Films with (100) faces that contain nitrogen compared by electron affinity and band gap

We calculate the electron affinity and band gap of 12 films with (100) faces that contain nitrogen with PBE in VASP 6.6.1 and collect the values in the table below.

| crystal | crystal structure | film | electron affinity (eV) | band gap (eV) |
|---|---|---|---|---|
| YSc2Al2N5(100) | C2/m | 13.8 Å | 4.720 | 0.476 |
| AlB2N3(100) | I-4m2 | 6.8 Å | 3.939 | 1.474 |
| Y2ScInN4(100) | I4/mmm | 11.9 Å | 3.121 | 0.337 |
| InAlN2(100) | Pna2_1 | 11.5 Å | 4.319 | 0.903 |
| Sc5GaN6(100) | C2/m | 6.8 Å | 2.805 | 0.646 |
| In5AsN4(100) | Imm2 | 3.7 Å | 4.022 | 1.202 |
| YAl3N4(100) | C2/m | 19.8 Å | 2.493 | 1.151 |
| GaAlN2(100) | Pmn2_1 | 6.3 Å | 3.639 | 2.200 |
| YSc2InN4(100) | I-4m2 | 11.7 Å | 2.856 | 0.864 |
| La4S3N2(100) | Pnnm | 6.8 Å | 3.184 | 1.564 |
| AlGa2P2N(100) | Imm2 | 7.3 Å | 4.670 | 0.461 |
| YSc4N5(100) | C2/m | 14.1 Å | 3.500 | 0.312 |

GaAlN2(100) has the largest band gap in the table, 2.200 eV, and YSc4N5(100) the smallest, 0.312 eV. Sorting by the electron affinity leaves the band gap without any clear pattern. Crystals that contain scandium (5 of them) reach a mean band gap of 0.527 eV, against 1.279 eV for the rest.